With r2SCAN+SOC in the unnamed code, the mean nearest-neighbour distance, work function and surface energy were calculated for 9 films with (110) faces. The results are listed in the table.

| crystal | crystal structure | film | mean nearest-neighbour distance (Å) | work function (eV) | surface energy (J/m²) |
|---|---|---|---|---|---|
| Ra(110) | bcc | 17.9 Å | 4.510 | 2.344 | 0.282 |
| PbBi(110) | P4/mmm | 12.5 Å | 3.417 | 3.828 | 0.290 |
| La2BiTe(110) | I4_1/amd | 9.2 Å | 3.211 | 3.048 | 0.853 |
| TiMo8(110) | I4/mmm | 13.3 Å | 2.675 | 4.556 | 2.997 |
| InAs(110) | rock salt | 4.0 Å | 2.619 | 4.697 | 0.457 |
| VRh8(110) | I4/mmm | 11.3 Å | 2.603 | 4.828 | 2.473 |
| TaAlCu2(110) | P4/mmm | 8.1 Å | 2.531 | 4.424 | 1.972 |
| TiRu2Si(110) | Heusler | 6.3 Å | 2.524 | 4.406 | 2.685 |
| VRu(110) | CsCl type | 4.2 Å | 2.471 | 4.706 | 2.433 |

Of all entries, the work function of VRh8(110) is largest (4.828 eV). That of Ra(110) is smallest (2.344 eV). When the crystals are compared, a larger work function is usually matched by a smaller mean nearest-neighbour distance. One exception is InAs(110) compared with TiRu2Si(110): InAs(110) has the larger work function of the two (4.697 eV against 4.406 eV), yet its mean nearest-neighbour distance is larger (2.619 Å against 2.524 Å).